For 10 crystals that contain vanadium, density and volume per atom were calculated with PBE using VASP. The results are given below. The column for mean atomic mass is computed from the formula alone.

```
crystal              density (g/cm³)  mean atomic mass (u)  volume per atom (Å³)
VMoTe4 (P-6m2)                 6.530                   110                 27.86
VI (CsCl type)                 6.109                    89                 24.17
VPdCl4 (P4/mmm)                3.606                    50                 22.96
Li3V3Sb2 (R-3m)                5.551                    52                 15.60
V2Si (antifluorite)            4.681                    43                 15.37
TaV3 (P6_3/mmc)                9.152                    83                 15.14
VCrC2 (P6/mmm)                 3.665                    32                 14.38
VSi (CsCl type)                4.999                    40                 13.13
VSi2 (P6_422)                  4.642                    36                 12.77
V2O (Pnnm)                     6.150                    39                 10.61
```

A larger volume per atom mostly goes with a higher mean atomic mass in this table. Compared with TaV3, VPdCl4 has a larger volume per atom (22.96 Å³ against 15.14 Å³) but a lower mean atomic mass (50 u against 83 u), contrary to the tendency. The largest volume per atom in the table belongs to VMoTe4 (27.86 Å³), the smallest to V2O (10.61 Å³).

Volumes from PBE usually come out slightly larger than measured ones, which makes the densities slightly too low.